# The density of states near the Fermi level and volume per atom of crystals that contain tungsten

The table summarizes PBEsol results from Quantum ESPRESSO for the density of states near the Fermi level and volume per atom of 6 crystals that contain tungsten.

```
crystal          DOS within 0.2 eV of the Fermi level (states/eV per atom)  volume per atom (Å³)
KNaWCl6 (F-43m)                                                       1.00                  24.4
RhIrWMo (Pmmm)                                                        0.49                  14.5
CoW2B2 (Immm)                                                         0.48                  10.1
ZrWC (Ima2)                                                           0.46                  13.0
WP (Pnma)                                                             0.40                  14.3
V2W2CN3 (Pmm2)                                                        0.29                   9.4
```

Looking down the table, the crystals with a higher density of states near the Fermi level mostly show a larger volume per atom as well. CoW2B2 does not fit this tendency: its density of states near the Fermi level is higher than that of WP (0.48 states/eV per atom against 0.40 states/eV per atom), yet its volume per atom is smaller (10.1 Å³ against 14.3 Å³). Of all entries, KNaWCl6 shows the highest density of states near the Fermi level, 1.00 states/eV per atom, and V2W2CN3 the lowest, 0.29 states/eV per atom.